### Films that contain fluorine, band gap, electron affinity and mean nearest-neighbour distance

The 9 films that contain fluorine in the table are listed with their band gap, electron affinity and mean nearest-neighbour distance. These were obtained from calculations with PBE in SIESTA.

```
crystal            crystal structure                     film  band gap (eV)  electron affinity (eV)  mean nearest-neighbour distance (Å)
K2AgF3(110)                        –  11 Å, Ag at the surface           2.08                   4.037                                2.542
K2NaF3(110)                        –  11 Å, Na at the surface           4.66                   1.283                                2.485
CdF2(111)                   fluorite                   12.7 Å           3.06                   4.967                                2.378
CaF2(111)                   fluorite                   12.5 Å           6.97                   0.713                                2.378
YF3(10-10)                     P-3m1                   13.6 Å           7.17                   1.545                                2.225
Cs2SiF6(110)                   Fm-3m                    9.4 Å           6.81                   0.796                                2.041
Li3Al3Br2F10(110)                  –   9 Å, Br at the surface           4.55                   2.583                                1.814
Li3Al3Cl2F10(110)                  –   9 Å, Cl at the surface           5.24                   2.729                                1.796
LiAlF4(110)                        –    9 Å, F at the surface           6.50                   3.036                                1.740
```

The electron affinity tends to fall as the band gap rises. Compare YF3(10-10) with Cs2SiF6(110): the band gap is 7.17 eV and 6.81 eV, so YF3(10-10) has the larger band gap. The electron affinity of YF3(10-10) (1.545 eV) is nevertheless larger than that of Cs2SiF6(110) (0.796 eV). The largest band gap belongs to YF3(10-10) (7.17 eV), the smallest band gap to K2AgF3(110) (2.08 eV).